Using VASP 6.6.1 and PBE, we calculated the change in volume per atom, distance to the site's neighbours and density of states near the Fermi level of 11 point defects in crystals that contain gallium, and the table that follows lists them for each crystal.

```
crystal      crystal structure                      defect  change in volume (%)  mean distance to neighbours (Å)  DOS within 0.4 eV of the Fermi level (states/eV per atom)
AlGa3AsN3                 P3m1   O-doped, cell of 32 atoms                 1.290                            2.066                                                        0.1
Ga4In2As3N3               P3m1                     16.7% C                -0.614                            2.179                                                        0.2
Ga4AsPN2                  P3m1                      25% Cd                 6.845                            2.263                                                        0.2
La3GaBr3                 Pm-3m   S-doped, cell of 28 atoms                -0.725                            2.895                                                        0.3
Al5Ga2                    R-3m                       5% Pb                 6.393                            3.226                                                        0.4
Nb2GaC                P6_3/mmc                      25% Al                 0.038                            3.007                                                        0.4
GaNi                 CsCl type  Si-doped, cell of 32 atoms                -0.547                            2.424                                                        0.5
GaMo3                    Pm-3n                      25% Zn                -0.093                            2.770                                                        0.5
GaMo6As                   Pm-3  Sn-doped, cell of 32 atoms                 1.302                            2.838                                                        0.5
Ga2FeNi5N2              I4/mmm                      10% In                 6.239                            2.442                                                        0.6
Nb3Ga                    Pm-3n  Pb-doped, cell of 32 atoms                 1.594                            2.998                                                        1.2
```

A plot of the change in volume per atom against the density of states near the Fermi level would show the points scattered without a clear trend. As for the change in volume per atom, the two ends of the range are marked by Ga4AsPN2 with 25% Cd with 6.845 % and by S-doped La3GaBr3 with -0.725 %.